Listed here are 13 crystals of space group R-3m that contain fluorine together with their formation energy, density and volume per atom. The values were computed with PET-MAD-S 1.6 in UPET 0.3.1. Mean atomic masses follow from the formulas alone and are not part of the computed results.

```
crystal	formation energy (eV/atom)	mean atomic mass (u)	density (g/cm³)	volume per atom (Å³)
NaSbF4	-2.570	36.8	4.3	14.1
SrCaF4	-4.257	33.9	3.8	14.9
NaBrF2	-1.705	35.2	3.2	18.3
BaSnF6	-3.387	46.3	5.1	15.1
Li4CuF5	-2.751	18.6	3.6	8.6
Ca2PF	-2.233	32.5	2.6	20.7
Y2CF	-1.799	52.2	5.2	16.5
BaSrBr2F2	-3.177	70.5	4.1	28.6
Cs2BrF	-2.467	91.2	4.2	36.1
Ca2NF	-2.283	28.3	3.0	15.5
Cd2NF	-0.632	64.5	7.4	14.4
NaClF2	-1.592	24.1	2.5	15.9
Ga2SbF	-0.581	70.1	6.3	18.3
```

No clear connection between the formation energy and the volume per atom is apparent in these data.